## Crystals that contain manganese: mean nearest-neighbour distance, formation energy and net spin moment per atom

These are calculated values, not measured ones: mean nearest-neighbour distance, formation energy and net spin moment per atom for 10 crystals that contain manganese, computed with r2SCAN using VASP.

```
crystal               mean nearest-neighbour distance (Å)  formation energy (eV/atom)  net moment per atom (μB)
MnGeO3 (R3c)                                         1.92                     −1.8521                     1.000
Mn2CrO4 (C2/c)                                       1.95                     −2.2339                     0.286
MgMnO2 (P3m1)                                        1.99                     −2.3859                     1.250
Cs4MnNi3F12 (R-3m)                                   2.23                     −2.7084                     0.550
Li2MnSnS4 (Pc)                                       2.41                     −1.1053                     0.625
MnCoRhGe (F-43m)                                     2.55                     −0.4439                     1.264
Mn4Co8Pb3Sb (Pm-3m)                                  2.59                      0.0688                     1.373
MnCu4HgGe2Te8 (Amm2)                                 2.60                     −0.1946                     0.311
SrMnNiAs2 (I-4m2)                                    2.60                     −0.7917                     0.609
MgMnTeSe (Pmm2)                                      2.61                     −1.0025                     0.000
```

The extremes of the mean nearest-neighbour distance are MgMnTeSe at 2.61 Å and MnGeO3 at 1.92 Å. There is a tendency for the formation energy to be higher where the mean nearest-neighbour distance is larger.

An exception to this is Cs4MnNi3F12 compared with MnGeO3. Its mean nearest-neighbour distance is larger (2.23 Å against 1.92 Å), and still its formation energy (−2.7084 eV/atom) is lower than that of MnGeO3 (−1.8521 eV/atom). The comparison of MgMnTeSe with Mn4Co8Pb3Sb likewise goes against the trend. The mean nearest-neighbour distance of MgMnTeSe is larger (2.61 Å vs. 2.59 Å), yet the formation energy of MgMnTeSe is lower (−1.0025 eV/atom vs. 0.0688 eV/atom).